The following table reports calculated density and mean nearest-neighbour distance for 8 crystals of space group R3m, obtained with r2SCAN+D3(BJ) in VASP. The column for the mean atomic mass contains values derived from the chemical formulae, not from the calculations.

| crystal | density (g/cm³) | mean nearest-neighbour distance (Å) | mean atomic mass (u) |
|---|---|---|---|
| SiP | 2.421 | 2.254 | 29.5 |
| InBSb2 | 5.931 | 2.431 | 92.3 |
| TiS2 | 3.243 | 2.434 | 37.3 |
| SnPbP2 | 5.218 | 2.554 | 97.0 |
| GaTlTeSe | 6.632 | 2.641 | 120.2 |
| NaGaTeSe | 4.092 | 2.731 | 74.8 |
| InBi3Se6 | 7.187 | 2.842 | 121.6 |
| InSbTe2S | 6.090 | 2.844 | 104.8 |

A higher density is, for most of the crystals, accompanied by a higher mean atomic mass. This trend is not without exceptions. InBSb2 has a higher density than SnPbP2 (5.931 g/cm³ against 5.218 g/cm³), yet its mean atomic mass is lower (92.3 u against 97.0 u). Because density is the ratio of mean atomic mass to volume per atom, SnPbP2 can be less dense than InBSb2 while having the heavier atoms. Its atoms take up more room (30.9 Å³ compared with 25.8 Å³), and this fully explains the difference. The mean density is 6.403 g/cm³ among the 3 crystals that contain indium and 4.321 g/cm³ among the remaining ones. With a density of 7.187 g/cm³, InBi3Se6 stands at the upper end of the range, while SiP, at 2.421 g/cm³, marks the lower end.